**Bulk modulus and volume per atom of crystals of two elements**

Here we have 8 crystals of two elements, and for each one the table lists the bulk modulus and volume per atom, all calculated with MACE-MPA-0 in MACE 0.3.16.

```json
[
  {"crystal": "NiAs2", "structure": "fluorite", "bulk modulus (GPa)": 120, "volume per atom (Å³)": 17.12},
  {"crystal": "Ni5Pt", "structure": "P2/m", "bulk modulus (GPa)": 219, "volume per atom (Å³)": 11.87},
  {"crystal": "TaC", "structure": "NiAs type", "bulk modulus (GPa)": 353, "volume per atom (Å³)": 11.62},
  {"crystal": "Co3Mo", "structure": "Cu3Au type", "bulk modulus (GPa)": 215, "volume per atom (Å³)": 11.52},
  {"crystal": "SiO2", "structure": "C222_1", "bulk modulus (GPa)": 24, "volume per atom (Å³)": 15.80},
  {"crystal": "GaAs", "structure": "NiAs type", "bulk modulus (GPa)": 71, "volume per atom (Å³)": 19.50},
  {"crystal": "SnC", "structure": "P6_3mc", "bulk modulus (GPa)": 128, "volume per atom (Å³)": 16.15},
  {"crystal": "Hg3P2", "structure": "Ia-3", "bulk modulus (GPa)": 35, "volume per atom (Å³)": 25.43}
]
```

As a rough rule in this table, a higher bulk modulus goes along with a smaller volume per atom, with some exceptions. Not every pair fits. With 120 GPa, NiAs2 has a higher bulk modulus than SiO2 (24 GPa), and still its volume per atom of 17.12 Å³ is larger than that of SiO2, 15.80 Å³. Of all the crystals here, TaC gives the highest bulk modulus, 353 GPa, and SiO2 the lowest bulk modulus, 24 GPa.